**The density and volume per atom of crystals of two elements**

For 13 crystals of two elements we have calculated the density and volume per atom with B3LYP, using the unnamed code, and the results are collected in the following table. Only the mean atomic mass stands apart from the calculated values, because it is determined by the formula.

```
crystal    structure  density (g/cm³)  volume per atom (Å³)  mean atomic mass (u)
MgO          WC type              3.4                   9.8                    20
WC           WC type             15.3                  10.6                    98
HfO2        fluorite             10.6                  11.0                    70
HfN      zinc blende             10.6                  15.0                    96
TaO           P6/mmm             10.4                  15.7                    98
NbSi       CsCl type              6.2                  16.2                    60
TiAl       CsCl type              3.8                  16.3                    37
TiAs       CsCl type              6.1                  16.6                    61
TiSe       CsCl type              6.2                  17.1                    63
LiCl       rock salt              2.0                  17.4                    21
TaTe       CsCl type             12.5                  20.5                   154
InP        rock salt              5.6                  21.8                    73
SnSe     zinc blende              4.1                  40.2                    99
```

The density is highest for WC, where it reaches 15.3 g/cm³, and lowest for LiCl, where it comes to 2.0 g/cm³. In most cases, a crystal with a higher density also has a higher mean atomic mass, though this should be read as a tendency rather than a strict rule. The tendency does not hold for HfO2 and SnSe. With a higher density (10.6 g/cm³ against 4.1 g/cm³), HfO2 still has a lower mean atomic mass (70 u against 99 u). The lower density of SnSe compared with HfO2 comes entirely from the room its atoms occupy, a volume per atom of 40.2 Å³ against 11.0 Å³. This more than offsets the heavier atoms of SnSe, as density is mean atomic mass over volume per atom. The crystals NbSi and InP also go against the tendency. With 6.2 g/cm³ against 5.6 g/cm³, NbSi has the higher density of the two, but its mean atomic mass (60 u) is lower than the 73 u of InP. Density is the mean atomic mass over the volume per atom, so the heavier atoms of InP are outweighed by the space they fill. Each takes up 21.8 Å³, against 16.2 Å³ in NbSi, and this is why InP is the less dense crystal.